Calculated lattice parameter c, formation energy and lattice parameter b of crystals of space group Pbcn that contain oxygen

I used SevenNet 0.13.0 with SevenNet-l3i5 to calculate the lattice parameter c, formation energy and lattice parameter b of 6 crystals of space group Pbcn that contain oxygen. The table collects the results.

| crystal | c (Å) | formation energy (eV/atom) | b (Å) |
|---|---|---|---|
| HfO2 | 5.26 | -3.5410 | 5.7865 |
| TiO2 | 4.93 | -3.0212 | 5.5889 |
| Ga2O3 | 5.19 | -1.7650 | 5.0711 |
| SnO2 | 5.31 | -1.6269 | 5.8285 |
| GeO2 | 4.84 | -1.5681 | 5.3956 |
| In2O3 | 5.69 | -1.5420 | 5.5905 |

- The lattice parameter c of In2O3, 5.69 Å, is the largest in the table, and that of GeO2, 4.84 Å, is the smallest.
- The lattice parameter c tends to grow with the lattice parameter b, with some exceptions.
- One deviation concerns HfO2 and In2O3: with 5.7865 Å against 5.5905 Å, HfO2 has the larger lattice parameter b, yet its lattice parameter c, 5.26 Å, is smaller than the 5.69 Å of In2O3.